# Calculated density of states near the Fermi level, density and mean nearest-neighbour distance for crystals of three elements

For 9 crystals of three elements, the density of states near the Fermi level, density and mean nearest-neighbour distance were calculated at the PBE level using the unnamed plane-wave code. The results are collected in the following table.

```
crystal,structure,DOS within 0.2 eV of the Fermi level (states/eV per atom),density (g/cm³),mean nearest-neighbour distance (Å)
BaHfH6,R-3m,0.077,7.252,2.04
HfPbH6,R-3m,0.142,8.868,2.04
Ti2HgN2,P4mm,0.516,6.296,2.10
VWSi2,Pmc2_1,0.589,8.708,2.46
CoNiSb2,P4mm,0.830,8.663,2.55
Ta6FeNi,Pm-3,0.719,15.131,2.61
GaIn2Sb3,P-3m1,0.621,6.701,2.98
SmLuIn2,Heusler,2.405,8.374,3.29
NaSrIn2,Heusler,0.534,4.615,3.41
```

In general, the larger the mean nearest-neighbour distance, the higher the density of states near the Fermi level, although the trend is not strict. Compare NaSrIn2 and CoNiSb2: the mean nearest-neighbour distance is 3.41 Å for NaSrIn2 and 2.55 Å for CoNiSb2, so NaSrIn2 has the larger mean nearest-neighbour distance. Its density of states near the Fermi level, however, is lower: 0.534 states/eV per atom against 0.830 states/eV per atom.